Mean nearest-neighbour distance, band gap, ionisation energy and surface energy of films that contain magnesium

This table covers 9 films that contain magnesium. For each one it gives the mean nearest-neighbour distance, band gap, ionisation energy and surface energy. We calculated these with PBEsol, using VASP 6.6.1.

| crystal | crystal structure | film | mean nearest-neighbour distance (Å) | band gap (eV) | ionisation energy (eV) | surface energy (J/m²) |
|---|---|---|---|---|---|---|
| MgCd2Se3(100) | I-4m2 | 8.6 Å | 2.564 | 1.72 | 5.91 | 0.384 |
| MgF2(100) | rutile | 4.6 Å | 1.920 | 6.48 | 9.43 | 0.762 |
| MgZnCd3Te5(11-20) | R3m | 9.0 Å | 2.714 | 1.67 | 5.39 | 0.275 |
| MgTe(10-10) | P6_3mc | 3.9 Å | 2.713 | 2.82 | 5.84 | 0.311 |
| Mg2ZnCdO4(11-20) | R-3m | 7.7 Å | 2.074 | 0.48 | 4.68 | 1.732 |
| Mg3BN3(110) | P4/mmm | 4.4 Å | 1.752 | 0.94 | 4.22 | 0.828 |
| MgSiN2(110) | I-42d | 4.9 Å | 1.767 | 2.01 | 5.06 | 2.218 |
| MgZnCdO3(11-20) | P3m1 | 5.0 Å | 1.932 | 1.53 | 5.64 | 1.006 |
| Mg2Sn3O8(100) | C2/m | 14.8 Å | 2.016 | 2.45 | 6.42 | 0.547 |

The band gap and the ionisation energy tend to rise together. A crystal with a larger band gap usually has a higher ionisation energy too. An exception is MgSiN2(110). Its band gap is larger than that of MgZnCdO3(11-20), at 2.01 eV against 1.53 eV. Its ionisation energy is lower, though, at 5.06 eV against 5.64 eV. The band gap is largest for MgF2(100), at 6.48 eV. It is smallest for Mg2ZnCdO4(11-20), at 0.48 eV.